### Calculated maximum zone-centre phonon frequency without LO shift, minimum optical phonon frequency, formation energy and mean nearest-neighbour distance of crystals that contain germanium

For 10 crystals that contain germanium, the table gives the maximum zone-centre phonon frequency without LO shift, minimum optical phonon frequency, formation energy and mean nearest-neighbour distance, as calculated with PET-OMat-S+D3(BJ) in UPET.

```
crystal,structure,"max. phonon at Γ, no LO shift (cm⁻¹)",min. optical phonon at Γ (cm⁻¹),formation energy (eV/atom),mean nearest-neighbour distance (Å)
GeSnAs2,R3m,246,35,0.12,2.6018
GeSn2N4,Pm,813,-157,0.07,1.9477
Ga2CdGeAs4,I-42m,266,43,-0.14,2.4763
GeSnBi4Te8,Cm,163,25,-0.21,3.0186
GeSnSe3S,P3m1,326,27,-0.29,2.6144
ZnCu2GeSe4,I-4,256,54,-0.31,2.3969
Ru4SiGe3,R3,409,121,-0.41,2.4264
Sr2CaGa3Ge3H3,R3,1171,93,-0.52,2.1054
Si3Ge3N8,R-3m,898,223,-0.70,1.8857
ZrSiGeN4,Cm,963,27,-0.76,1.8462
```

In most cases, the crystal with the higher formation energy has the lower maximum zone-centre phonon frequency without LO shift. Counterexample: GeSn2N4 and ZnCu2GeSe4. Formation energy: 0.07 eV/atom and -0.31 eV/atom. Maximum zone-centre phonon frequency without LO shift: 813 cm⁻¹ and 256 cm⁻¹. So GeSn2N4 has the higher formation energy and yet the higher maximum zone-centre phonon frequency without LO shift. Average formation energy of the 3 crystals that contain silicon: -0.62 eV/atom. Of the others: -0.18 eV/atom. Negative entries in the phonon table denote imaginary frequencies. Their presence shows that the structure is not stable in this form. It remains open from these calculations whether all of these crystals can be made. Some of them are known only on paper.